# Crystals of space group Pnnm: lattice parameter c and density of states near the Fermi level

The table lists the lattice parameter c and density of states near the Fermi level of 9 crystals of space group Pnnm, which we calculate with PBEsol in GPAW 26.7.0.

| crystal | c (Å) | DOS within 0.2 eV of the Fermi level (states/eV per atom) |
|---|---|---|
| WSb2 | 3.000 | 0.8 |
| IrS2 | 3.625 | 0.8 |
| FeSb2 | 3.114 | 0.5 |
| PtS2 | 3.681 | 0.4 |
| NiAs2 | 3.535 | 0.4 |
| TiMoN2 | 2.841 | 0.4 |
| CoAs2 | 3.061 | 0.3 |
| RuBi2 | 3.296 | 0.2 |
| Zn2C | 3.272 | 0.1 |

We find no clear connection between the density of states near the Fermi level and the lattice parameter c of these crystals.